For 11 crystals that contain aluminium, the table reports band gaps as obtained from calculations with GLLB-SC. These calculations were carried out in GPAW 26.7.0. Before these calculations, all structures had been relaxed with LDA. Mean atomic masses are fixed by the composition. They do not depend on the calculations.

| crystal | structure | band gap (eV) | mean atomic mass (u) |
|---|---|---|---|
| AlGa6InAs6P2 | Cm | 1.40 | 67 |
| Al2InSb3 | I-4m2 | 1.74 | 89 |
| Al2InP3 | I-4m2 | 2.68 | 44 |
| Al2AsP | P3m1 | 2.92 | 40 |
| Al2InAs3 | I-4m2 | 2.19 | 66 |
| Al2InBAs4 | Pm | 1.03 | 60 |
| AlIn3As4 | Cm | 0.95 | 84 |
| InAlN2 | Pmn2_1 | 2.31 | 42 |
| Sr2NbAlO6 | P4/mmm | 2.22 | 39 |
| Al5InSb6 | P31m | 1.61 | 82 |
| ScAl2BiO6 | I-42m | 4.96 | 40 |

In most cases, a larger band gap goes with a lower mean atomic mass. One exception concerns Al2InSb3 and Al2InBAs4. Of the two, Al2InSb3 has the larger band gap, at 1.74 eV compared with 1.03 eV. Its mean atomic mass of 89 u is nevertheless higher than the 60 u found for Al2InBAs4. The tendency also fails for Al2InP3 and Sr2NbAlO6. Of the two, Al2InP3 has the larger band gap, at 2.68 eV, while Sr2NbAlO6 has 2.22 eV. The mean atomic mass of Al2InP3, at 44 u, is higher than that of Sr2NbAlO6, at 39 u. Of the crystals listed, ScAl2BiO6 has the largest band gap, at 4.96 eV. The smallest band gap belongs to AlIn3As4, at 0.95 eV.